Density of states near the Fermi level and distance to the site's neighbours for a set of point defects in crystals that contain nickel

Calculated density of states near the Fermi level and distance to the site's neighbours are given for 9 point defects in crystals that contain nickel. The calculations used PBEsol and were run in VASP 6.6.1.

| crystal | crystal structure | defect | DOS within 0.4 eV of the Fermi level (states/eV per atom) | mean distance to neighbours (Å) |
|---|---|---|---|---|
| Co2NiS4 | spinel | 12.5% P | 0.557 | 2.2337 |
| MnNiSb | half-Heusler | Ge-doped, cell of 24 atoms | 0.304 | 2.4466 |
| MnFeNi6 | P4/mmm | 4.17% Li, −2% biaxial strain in the (001) plane | 0.830 | 2.4825 |
| FeNi3 | Cu3Au type | 12.5% Zn | 0.840 | 2.4936 |
| MnFe2Ni5 | Cmmm | 12.5% Al | 0.994 | 2.5001 |
| Fe3Ni5Pt4 | Pmmm | 12.5% Zn | 0.950 | 2.5896 |
| FeNi5Pt2 | P4/mmm | 20% Pd | 1.217 | 2.6330 |
| Ti4Ni4Si3Ge | Pm | 25% Sc | 0.645 | 2.7566 |
| Ni3W2Si | P6_3/mmc | 25% Nb | 1.029 | 2.7825 |

The largest distance to the site's neighbours in the table belongs to Ni3W2Si with 25% Nb (2.7825 Å), the smallest to Co2NiS4 with 12.5% P (2.2337 Å). The density of states near the Fermi level and the distance to the site's neighbours broadly rise together: a higher density of states near the Fermi level usually comes with a larger distance to the site's neighbours. MnFe2Ni5 with 12.5% Al and Ti4Ni4Si3Ge with 25% Sc do not follow this tendency. MnFe2Ni5 with 12.5% Al has the higher density of states near the Fermi level (0.994 states/eV per atom against 0.645 states/eV per atom), but its distance to the site's neighbours (2.5001 Å) is smaller than that of Ti4Ni4Si3Ge with 25% Sc (2.7566 Å).